# The volume per atom and density of states near the Fermi level of crystals of space group Pm-3

Calculations with PBE in Quantum ESPRESSO yield the volume per atom and density of states near the Fermi level for 15 crystals of space group Pm-3. These values make up the table. The mean atomic mass is not a result of the calculations. It follows directly from the formula.

<table>
<tr><th>crystal</th><th>volume per atom (Å³)</th><th>DOS within 0.2 eV of the Fermi level (states/eV per atom)</th><th>mean atomic mass (u)</th></tr>
<tr><td>Ta6AlSb</td><td>18.14</td><td>1.17</td><td>154</td></tr>
<tr><td>Nb6AlSb</td><td>18.07</td><td>1.39</td><td>88</td></tr>
<tr><td>GaMo6Bi</td><td>16.43</td><td>0.54</td><td>107</td></tr>
<tr><td>AlMo6Sn</td><td>16.06</td><td>0.58</td><td>90</td></tr>
<tr><td>GaMo6Sb</td><td>16.00</td><td>0.51</td><td>96</td></tr>
<tr><td>AlPtW6</td><td>15.79</td><td>0.43</td><td>166</td></tr>
<tr><td>AlGaMo6</td><td>15.29</td><td>0.47</td><td>84</td></tr>
<tr><td>GaMo6As</td><td>15.21</td><td>0.47</td><td>90</td></tr>
<tr><td>CoIrMo6</td><td>15.07</td><td>1.19</td><td>103</td></tr>
<tr><td>AlMo6Si</td><td>15.01</td><td>0.51</td><td>79</td></tr>
<tr><td>Mo6SiAs</td><td>14.98</td><td>0.51</td><td>85</td></tr>
<tr><td>V6AlSb</td><td>14.49</td><td>1.51</td><td>57</td></tr>
<tr><td>V6SiGe</td><td>13.23</td><td>1.43</td><td>51</td></tr>
<tr><td>V6CoNi</td><td>12.61</td><td>1.09</td><td>53</td></tr>
<tr><td>V6FeNi</td><td>12.60</td><td>0.87</td><td>53</td></tr>
</table>

Of all crystals in the table, Ta6AlSb has the largest volume per atom, at 18.14 Å³. The smallest volume per atom belongs to V6FeNi, at 12.60 Å³. On the whole, the crystals with the higher mean atomic mass are also those with the larger volume per atom.

One exception is AlPtW6. Its mean atomic mass of 166 u exceeds the 88 u of Nb6AlSb, but its volume per atom (15.79 Å³) is smaller than that of Nb6AlSb (18.07 Å³). A further exception appears when CoIrMo6 is compared with AlMo6Sn. Here CoIrMo6 shows the higher mean atomic mass (103 u against 90 u). Yet its volume per atom of 15.07 Å³ is smaller than the 16.06 Å³ found for AlMo6Sn. The series GaMo6As 15.21 Å³, GaMo6Sb 16.00 Å³, GaMo6Bi 16.43 Å³ replaces one element by its heavier homologues. Each replacement raises the volume per atom. The 4 crystals that contain vanadium have a mean volume per atom of 13.23 Å³. The others average 16.00 Å³.